Listed: 15 crystals that contain oxygen, with their maximum atomic spin moments from optB88-vdW calculations in VASP. Before these calculations, the structures had been relaxed with r2SCAN. The column of mean atomic mass is derived from the formula alone.

```
crystal	structure	mean atomic mass (u)	max. spin moment of an atom (μB)
Mg2VO3	Immm	25	2.361
TiVO4	P2_12_12_1	27	0.958
VO2	Pnma	28	1.021
Ca2RuO4	Cmce	35	0.979
Ca2RhO4	Cmce	35	0.474
Ti2VWO8	Cmmm	38	1.925
NiSb2O6	P-31m	44	1.626
Zr2VWO8	Cmmm	45	2.243
SrRuO3	I4/mcm	47	1.217
Ca2OsO4	Cmce	48	0.621
Hf2VWO8	Cmmm	60	2.232
Ba2TaFeO6	Fm-3m	61	3.971
ScRuBi2O6	P4/mmm	66	0.903
HfRuPb2O6	P4/mmm	79	0.974
TaRuPb2O6	P4/mmm	79	0.747
```

There is no clear relation between the maximum atomic spin moment and the mean atomic mass of these crystals.